# Degree of spin polarisation near the Fermi level and net spin moment per atom results for crystals that contain cobalt

The following degree of spin polarisation near the Fermi level and net spin moment per atom values were obtained from unnamed-code calculations with r2SCAN+rVV10. The set comprised 14 crystals that contain cobalt. The structures were not relaxed in these runs. They had been relaxed earlier with PBE.

| crystal | degree of spin polarisation (%) | net moment per atom (μB) |
|---|---|---|
| Al2CoRh (P4/mmm) | 48.5 | 0.1 |
| Co3RuSi4 (R3) | 50.2 | 0.2 |
| Co2CuGe2 (Pmma) | 0.6 | 0.2 |
| InCoAgSb (Pmn2_1) | 2.8 | 0.3 |
| Co3Mo (P6_3/mmc) | 25.9 | 0.5 |
| ScTaCo2 (P4/mmm) | 76.2 | 0.5 |
| Co3Ge2 (P-6m2) | 55.0 | 0.6 |
| LuMnCoSi2 (I-4m2) | 52.7 | 0.7 |
| CoRh (WC type) | 51.1 | 1.3 |
| Co9Ag (Amm2) | 66.0 | 1.6 |
| FeCoNi (P3m1) | 71.6 | 1.8 |
| Fe3CoNiPd (Amm2) | 68.3 | 1.9 |
| Fe3Co2Ni (P-3m1) | 74.4 | 2.3 |
| Fe4Co3Ni (P4/mmm) | 63.5 | 2.3 |

Crystals with a higher degree of spin polarisation near the Fermi level generally had a larger net spin moment per atom as well. The trend did not hold for ScTaCo2 compared with Fe4Co3Ni. Although ScTaCo2 had the higher degree of spin polarisation near the Fermi level (76.2 % versus 63.5 %), its net spin moment per atom (0.5 μB) was smaller than that of Fe4Co3Ni (2.3 μB). A mean degree of spin polarisation near the Fermi level of 69.5 % was found for the 4 crystals that contain iron, compared with 42.9 % for the remainder. Of all entries, ScTaCo2 had the highest degree of spin polarisation near the Fermi level (76.2 %) and Co2CuGe2 the lowest (0.6 %).